### Formation energy, transverse speed of sound and longitudinal speed of sound of crystals that contain tungsten from calculation

Covered here: 13 crystals that contain tungsten, each with its formation energy, transverse speed of sound and longitudinal speed of sound as calculated by PBEsol in the unnamed code.

```
crystal            formation energy (eV/atom)  transverse speed of sound (km/s)  longitudinal speed of sound (km/s)
TiAl6W (Cmmm)                         -0.2982                              4.41                                7.13
WO3 (P6/mmm)                          -2.1779                              4.27                                7.30
CrW3C2N2 (Fmm2)                       -0.3714                              4.20                                7.17
Al5CuRuW (P4/mmm)                     -0.3013                              3.75                                6.45
V2FeW (Heusler)                       -0.1059                              3.29                                6.12
IrRuWMo (Pmmm)                        -0.1447                              3.20                                5.84
W2P3N (Cm)                            -0.2804                              3.19                                5.91
Ti2Ru3W (P4/mmm)                      -0.4200                              3.17                                6.06
CoNi2W2Si4 (P3m1)                     -0.0972                              2.94                                5.86
NbW4 (R-3m)                           -0.0586                              2.81                                5.26
Ni2W (Cmcm)                           -0.1134                              2.77                                5.52
Pd4W (I4/m)                           -0.1333                              2.62                                5.17
Nb3AgPtW3 (Pmmm)                       0.0880                              2.05                                4.73
```

Among all entries, Nb3AgPtW3 shows the highest formation energy (0.0880 eV/atom) and WO3 the lowest (-2.1779 eV/atom). Sorting by formation energy shows a tendency: the higher the formation energy, the lower the longitudinal speed of sound, with some departures. Consider TiAl6W and Ti2Ru3W. Although the formation energy of TiAl6W is higher (-0.2982 eV/atom against -0.4200 eV/atom), its longitudinal speed of sound is higher: 7.13 km/s against 6.06 km/s.